Films that contain nickel, calculated work function and density of states near the Fermi level

Calculated work function and density of states near the Fermi level for 11 films that contain nickel. Method PBEsol, program SIESTA. Geometry from a prior relaxation with PBE.

| crystal | crystal structure | film | work function (eV) | DOS within 0.2 eV of the Fermi level (states/eV per atom) |
|---|---|---|---|---|
| NiPtSi2(010) | Pmc2_1 | 11.7 Å | 4.62 | 0.499 |
| Ni3Se4(110) | C2/m | 10.4 Å | 4.96 | 0.604 |
| Al6CoNi3Ru2(010) | Cmmm | 18.7 Å | 4.79 | 0.425 |
| LuNi2B2C(100) | I4/mmm | 5.2 Å | 3.97 | 0.565 |
| Ni3CuSn2(001) | Immm | 12.8 Å | 4.38 | 0.773 |
| Al5NiPt2Ru2(110) | P4mm | 6.5 Å | 4.67 | 0.502 |
| NiGe(001) | Pnma | 8.8 Å | 4.43 | 0.513 |
| CoNiAs2(11-20) | P-3m1 | 5.4 Å | 4.78 | 0.786 |
| NiPtGe2(010) | Pmc2_1 | 12.1 Å | 4.69 | 0.524 |
| In3Ni2(0001) | P-3m1 | 21.5 Å | 4.11 | 0.360 |
| NiPdSi(10-10) | P-62m | 16.0 Å | 4.65 | 0.304 |

Checked density of states near the Fermi level against work function: no clear connection in these data. Range of density of states near the Fermi level: from 0.304 states/eV per atom for NiPdSi(10-10) to 0.786 states/eV per atom for CoNiAs2(11-20).